**Crystals that contain ruthenium: formation energy and volume per atom from calculations**

For 12 crystals that contain ruthenium we calculated the formation energy and volume per atom with RPBE in the unnamed plane-wave code, and the table collects the results. The mean atomic mass is not a calculated result. It follows directly from the formula.

```
crystal,structure,formation energy (eV/atom),mean atomic mass (u),volume per atom (Å³)
Al2NiRu,P4/mmm,-0.683,53,13.170
Ni2Ir3Ru,P3m1,0.041,133,13.615
NiRu11,Pmm2,0.029,98,13.785
RhRu11,Pmm2,-0.004,101,13.987
IrRu11,Pmm2,-0.021,109,14.017
Ni3RuSi8,Pm-3m,-0.340,42,14.058
PtRu11,Pmm2,0.004,109,14.118
Ti2NiRu,P4/mmm,-0.534,64,14.476
NiPt2Ru,P4/mmm,0.113,137,14.595
NiRu3Si8,Pm-3m,-0.278,49,14.954
RuSi2,fluorite,-0.217,52,15.466
NiAg2Ru,P4/mmm,0.478,94,15.598
```

The volume per atom is largest for NiAg2Ru (15.598 Å³) and smallest for Al2NiRu (13.170 Å³). If you look for a relation between the volume per atom and the mean atomic mass here, you won't find a clear one.